We calculated the change in volume per atom, distance to the site's neighbours, substitution energy and maximum gap near the Fermi level for 7 antimony-doped crystals, using r2SCAN+rVV10 in the unnamed plane-wave code, and collected the results in the table that follows.

| crystal | crystal structure | defect | change in volume (%) | mean distance to neighbours (Å) | substitution energy (eV) | max. gap near the Fermi level (eV) |
|---|---|---|---|---|---|---|
| Ti3PbO7 | P2_1/m | Sb-doped, cell of 44 atoms | -0.81 | 2.26 | 1.24 | 2.4 |
| GaP | zinc blende | Sb-doped, cell of 54 atoms | 1.36 | 2.54 | 1.21 | 1.7 |
| GaN | wurtzite | Sb-doped, cell of 36 atoms | 2.95 | 2.25 | 4.94 | 1.3 |
| WMoTeSe3 | Cm | Sb-doped, cell of 24 atoms | 0.84 | 2.75 | 2.08 | 0.9 |
| WMoTe4 | P-6m2 | Sb-doped, cell of 24 atoms | -1.44 | 2.73 | 1.29 | 0.5 |
| TiSnSe2S2 | P3m1 | Sb-doped, cell of 24 atoms | 3.04 | 2.64 | 3.49 | 0.3 |
| Ge2As2Te5 | P-3m1 | Sb-doped, cell of 36 atoms | 0.71 | 3.02 | 0.41 | 0.3 |

The distance to the site's neighbours of Sb-doped Ti3PbO7 is 2.26 Å and that of Sb-doped GaN is 2.25 Å, about the same. Their maximum gaps near the Fermi level, though, come out quite different: 2.4 eV and 1.3 eV. On the whole, the larger the distance to the site's neighbours, the smaller the maximum gap near the Fermi level, as a rule rather than without fail. The tendency does not hold for every pair. Sb-doped WMoTeSe3 has the larger distance to the site's neighbours (2.75 Å against 2.64 Å for Sb-doped TiSnSe2S2), yet its maximum gap near the Fermi level of 0.9 eV is larger than that of Sb-doped TiSnSe2S2, at 0.3 eV. Of the crystals here, 3 contain tellurium. Their mean maximum gap near the Fermi level is 0.6 eV, against 1.4 eV for the others.